# Ionisation energy and minimum direct gap across a set of films with (010) faces

Here we look at 8 films with (010) faces. For each one, the ionisation energy and minimum direct gap were computed with SCAN, using GPAW 26.7.0, and the results are collected in the table. Before these calculations, the crystal structures had been relaxed with a different method, PBEsol.

```
crystal           crystal structure                     film  ionisation energy (eV)  minimum direct gap (eV)
Li5BrCl4(010)                  Immm                   10.3 Å                    6.50                      5.7
Sr2Ca2H7Br(010)                   –  14 Å, Br at the surface                    6.10                      3.8
AlH3(010)                      Pnnm                   11.0 Å                    6.58                      3.4
NaAgH2F4(010)                  C2/m                    8.8 Å                    5.96                      3.1
AlGaB2N4(010)                    Cm                    7.1 Å                    5.49                      2.4
Al3Ga2As3P2(010)                 Cm                    5.9 Å                    5.60                      0.9
Al3As2P(010)                     Cc                    6.0 Å                    5.56                      0.4
Si3Ge4C(010)                     Cm                    9.4 Å                    4.97                      0.4
```

A crystal with a larger minimum direct gap will, more often than not, also have a higher ionisation energy. The trend breaks for Li5BrCl4(010) and AlH3(010): Li5BrCl4(010) has a larger minimum direct gap (5.7 eV, against 3.4 eV for AlH3(010)), but the ionisation energy of Li5BrCl4(010) is lower, at 6.50 eV against 6.58 eV.